Crystals of three elements compared by volume per atom and formation energy

We ran PET-OMAD-S calculations in UPET 0.3.1 for 8 crystals of three elements, and the table gives their volume per atom and formation energy. The column for mean atomic mass is taken from the formula, not from the calculations.

```
crystal            mean atomic mass (u)  volume per atom (Å³)  formation energy (eV/atom)
Ti2AlC (P6_3/mmc)                 33.68                13.608                       -0.76
Al4As3P (Pmm2)                    45.46                22.241                       -0.46
TiWN2 (P4/mmm)                    64.93                 9.615                       -0.96
LiHfGa (P-6m2)                    85.05                16.442                       -0.22
CuAg2Sn (Pmn2_1)                  99.50                16.711                        0.01
LaCu2Sn2 (P4/nmm)                100.68                20.794                       -0.48
InBiSe (P3m1)                    134.26                27.229                       -0.16
Pt6Si2Ge (Cmcm)                  144.36                15.650                       -0.63
```

CuAg2Sn tops the table in formation energy with 0.01 eV/atom, while TiWN2 comes last with -0.96 eV/atom. In most pairs, the crystal with the larger volume per atom also has the higher formation energy. Compare Al4As3P with CuAg2Sn. With 22.241 Å³, Al4As3P has a larger volume per atom than CuAg2Sn (16.711 Å³), and still its formation energy of -0.46 eV/atom is lower than that of CuAg2Sn, which is 0.01 eV/atom. Another case that does not fit is LaCu2Sn2 compared with LiHfGa. With 20.794 Å³, LaCu2Sn2 has a larger volume per atom than LiHfGa with 16.442 Å³, and still the formation energy of LaCu2Sn2 (-0.48 eV/atom) is lower than that of LiHfGa (-0.22 eV/atom).